**Sheets that contain selenium: mean nearest-neighbour distance and band gap**

The table gives mean nearest-neighbour distance and band gap of 15 sheets that contain selenium. These are calculated values, obtained with PBE+D3(BJ) in VASP 6.6.1.

```
crystal                       form  mean nearest-neighbour distance (Å)  band gap (eV)
VTeSe                 single layer                               2.5484           0.00
NbSnSe2S2             single layer                               2.5280           0.00
GaInTeSe                  4 layers                               2.6427           0.30
HfSn3Se8              single layer                               2.7072           0.30
Pt2TeSeS2                 3 layers                               2.4943           0.00
Ta4SeS                single layer                               2.6604           0.00
Nb2Mo2Te5Se3          single layer                               2.6801           0.00
NbSeS          parallel, Se over S                               2.5095           0.00
Hf3Te3Se2S            single layer                               2.6912           0.00
TaWSe2S2                  2 layers                               2.4721           0.00
BiSbTe2Se     parallel, Te over Bi                               2.9759           0.44
ScSbTe2Se     parallel, Se over Sc                               2.8465           0.36
TiSeS                     5 layers                               2.4517           0.00
Sb2TeSe2      parallel, Se over Te                               2.9042           0.30
NbSe2                     2 layers                               2.5970           0.00
```

BiSbTe2Se has the largest mean nearest-neighbour distance in the table, at 2.9759 Å. TiSeS has the smallest, at 2.4517 Å. Sorting by mean nearest-neighbour distance roughly sorts by band gap too. A larger mean nearest-neighbour distance mostly means a larger band gap. Compare Hf3Te3Se2S and GaInTeSe. Mean nearest-neighbour distance: 2.6912 Å and 2.6427 Å. Band gap: 0.00 eV and 0.30 eV. So Hf3Te3Se2S has the larger mean nearest-neighbour distance but the smaller band gap. The mean nearest-neighbour distance of GaInTeSe is 2.6427 Å, close to the 2.6604 Å of Ta4SeS. The band gap is not close: 0.30 eV for GaInTeSe, 0.00 eV for Ta4SeS.